**The longitudinal speed of sound, maximum zone-centre phonon frequency without LO shift and Young's modulus of crystals that contain aluminium**

The table lists the longitudinal speed of sound, maximum zone-centre phonon frequency without LO shift and Young's modulus of 8 crystals that contain aluminium. The values were calculated with SevenNet-0 in SevenNet 0.13.0.

```
crystal,longitudinal speed of sound (km/s),"max. phonon at Γ, no LO shift (cm⁻¹)",Young's modulus (GPa)
AlInSbAs (P3m1),3.890,301.1,46.0
Al2CuPtRu2 (P4mm),5.162,358.3,107.8
AlWN2 (P3m1),5.269,730.8,116.8
AlIn4N5 (I4/mmm),6.138,594.1,204.6
Sc2Al3InCd3O12 (Cm),6.202,643.4,102.5
LuAlGa2O6 (R3),6.318,661.5,197.5
YAlO3 (cubic perovskite),8.081,780.6,282.1
AlC2N (P222_1),11.085,911.4,258.9
```

The table shows a tendency. The higher the maximum zone-centre phonon frequency without LO shift, the higher the longitudinal speed of sound, in most cases. Compare AlWN2 and Sc2Al3InCd3O12. The maximum zone-centre phonon frequency without LO shift is 730.8 cm⁻¹ for AlWN2 and 643.4 cm⁻¹ for Sc2Al3InCd3O12. The longitudinal speed of sound is 5.269 km/s for AlWN2 and 6.202 km/s for Sc2Al3InCd3O12. So AlWN2 has the higher maximum zone-centre phonon frequency without LO shift but the lower longitudinal speed of sound.

The table holds 3 crystals that contain nitrogen. The mean maximum zone-centre phonon frequency without LO shift is 745.4 cm⁻¹ for these and 549.0 cm⁻¹ for the rest. The maximum zone-centre phonon frequency without LO shift of AlC2N is 911.4 cm⁻¹. This is the highest value in the table. The maximum zone-centre phonon frequency without LO shift of AlInSbAs is the lowest, at 301.1 cm⁻¹.